For 9 crystals that contain zirconium, the table gives the band gap, effective hole mass, effective electron mass and mean nearest-neighbour distance. These are calculated values, obtained with WC in SIESTA.

| crystal | band gap (eV) | hole mass (mₑ) | electron mass (mₑ) | mean nearest-neighbour distance (Å) |
|---|---|---|---|---|
| ZrSe2 (Pca2_1) | 0.52 | 0.3 | 1.27 | 2.6382 |
| ZrHf3Se8 (P1) | 0.60 | 0.3 | 0.59 | 2.6235 |
| Ba2ZrSnO6 (Fm-3m) | 3.70 | 1.2 | 0.44 | 2.2560 |
| Sr2ZrPbO6 (Fm-3m) | 2.27 | 1.3 | 0.36 | 2.2431 |
| Zr2HfTiS6O2 (C2) | 0.56 | 0.7 | 0.38 | 2.2072 |
| SrZrO3 (R3m) | 3.32 | 1.3 | 0.60 | 2.1780 |
| Zr2TiGeO8 (I-4) | 3.13 | 2.0 | 2.20 | 1.8806 |
| ZrHfGe2O8 (Pm) | 3.00 | 1.8 | 0.63 | 1.8760 |
| Zr2TiSiO8 (I-4) | 3.07 | 2.2 | 2.13 | 1.8232 |

The mean nearest-neighbour distance spans from 1.8232 Å for Zr2TiSiO8 to 2.6382 Å for ZrSe2. On the whole, a larger effective hole mass goes with a smaller mean nearest-neighbour distance, but not in every case. Compare Ba2ZrSnO6 and Zr2HfTiS6O2. The effective hole mass is larger for Ba2ZrSnO6 (1.2 mₑ against 0.7 mₑ), but the mean nearest-neighbour distance of Ba2ZrSnO6 is larger (2.2560 Å against 2.2072 Å), contrary to the trend.